For 8 crystals of space group Amm2 that contain selenium, the volume per atom, lattice parameter b and lattice parameter c given below were calculated with MACE-MPA-0+D3(BJ), using MACE.

| crystal | volume per atom (Å³) | b (Å) | c (Å) |
|---|---|---|---|
| Li4TeSeO8 | 11.405 | 5.802 | 8.7692 |
| Zn4SeS3 | 20.306 | 7.716 | 10.9267 |
| MgZn3SeS3 | 21.013 | 7.813 | 11.0352 |
| Mg2Zn2SeS3 | 21.777 | 7.894 | 11.1970 |
| Zn3HgSe2S2 | 22.681 | 7.950 | 11.4420 |
| Mg3ZnSeS3 | 22.558 | 7.983 | 11.3166 |
| Zn2Cd2Te2SeS | 27.575 | 8.558 | 12.2922 |
| MgCd3Se4 | 28.189 | 8.606 | 12.1618 |

Crystals with a larger lattice parameter b generally have a larger volume per atom as well. Although Mg3ZnSeS3 has a larger lattice parameter b than Zn3HgSe2S2 (7.983 Å and 7.950 Å), its volume per atom of 22.558 Å³ is smaller than the 22.681 Å³ of Zn3HgSe2S2. Of the crystals listed, MgCd3Se4 has the largest lattice parameter b (8.606 Å) and Li4TeSeO8 the smallest (5.802 Å).

It cannot be inferred from these calculations that all of the crystals are obtainable in practice, and some have so far been proposed only theoretically.